### Calculated basal-plane product of resistivity and mean free path and Poisson's ratio of crystals of space group P3m1

We report the basal-plane product of resistivity and mean free path and Poisson's ratio of 9 crystals of space group P3m1. The values were obtained from PBEsol calculations in the unnamed plane-wave code.

| crystal | basal-plane product of resistivity and mean free path (×10⁻¹⁶ Ω m²) | Poisson's ratio |
|---|---|---|
| RuWN2 | 9.910 | 0.3666 |
| TaAlN2 | 14.723 | 0.3462 |
| TaGaN2 | 14.622 | 0.3444 |
| Ta3MoN2 | 9.399 | 0.3208 |
| HfWC | 52.692 | 0.2997 |
| TiTaN | 25.153 | 0.2749 |
| TiMoN | 11.783 | 0.2699 |
| ZrHfRuN3 | 13.921 | 0.2643 |
| Hf2WCN2 | 8.885 | 0.2403 |

The Poisson's ratio does not follow the basal-plane product of resistivity and mean free path in any clear way here. HfWC shows the largest basal-plane product of resistivity and mean free path, 52.692 ×10⁻¹⁶ Ω m². At the other end, Hf2WCN2 has the smallest basal-plane product of resistivity and mean free path, 8.885 ×10⁻¹⁶ Ω m².